### Calculated values of volume per atom, effective electron mass, band gap and formation energy across crystals of space group P3m1

Using PBE as implemented in GPAW, we computed the volume per atom, effective electron mass, band gap and formation energy of 9 crystals of space group P3m1. The table below summarizes these values.

\begin{tabular}{lrrrr}
\hline
crystal & volume per atom (Å³) & electron mass (mₑ) & band gap (eV) & formation energy (eV/atom) \\
\hline
Mg4TeSe3 & 28.67 & 0.19 & 1.7 & -1.150 \\
Al4Sb2AsP & 25.96 & 0.21 & 0.3 & -0.301 \\
Zn3TeSeS & 24.21 & 0.10 & 0.3 & -0.615 \\
MgZnCdS3 & 22.98 & 0.18 & 1.6 & -0.952 \\
Cu2BrCl & 21.90 & 0.17 & 0.4 & -0.360 \\
SrGaSiH & 19.18 & 0.27 & 0.5 & -0.399 \\
MgGeO2 & 15.59 & 0.69 & 1.5 & -1.632 \\
Mg3Zn3Cd2O8 & 13.32 & 0.19 & 0.7 & -1.733 \\
ScAlGaN3 & 9.94 & 0.47 & 1.4 & -0.971 \\
\hline
\end{tabular}

The band gap and the formation energy largely run against each other, so a larger band gap mostly comes with a lower formation energy. Compare MgZnCdS3 with Mg3Zn3Cd2O8. The band gap is larger for MgZnCdS3 (1.6 eV against 0.7 eV), but the formation energy of MgZnCdS3 is higher (−0.952 eV/atom against −1.733 eV/atom). Averaged over the 4 crystals that contain magnesium, the band gap is 1.4 eV, compared with 0.6 eV for the remaining ones. The band gaps reported here come from PBE, which usually gives smaller values than measurement.